Electron affinity, band gap and ionisation energy of films that contain calcium

Here are 7 films that contain calcium. Their electron affinity, band gap and ionisation energy were calculated with LDA in SIESTA. The crystal structures used here were relaxed with r2SCAN first.

```
crystal           crystal structure   film  electron affinity (eV)  band gap (eV)  ionisation energy (eV)
CaLi2SiO4(100)                I-42m  5.0 Å                     3.3            3.4                   6.748
CaC2(010)                      C2/c  6.1 Å                     3.2            1.7                   4.900
CaCd2C3N6(010)                 C2/m  5.3 Å                     3.1            2.4                   5.500
CaBrCl(110)                    P2/m  7.1 Å                     2.5            4.5                   7.020
Ca4Bi2O(100)                 I4/mmm  4.7 Å                     2.1            1.1                   3.146
Ca2Ge(010)                     Pnma  9.6 Å                     2.1            0.3                   2.363
Sr2Ca2BiSbO(100)               I4mm  9.5 Å                     1.9            0.5                   2.409
```

Sorted by the ionisation energy, the crystals come out in exactly the same order as sorted by the band gap, with no exceptions.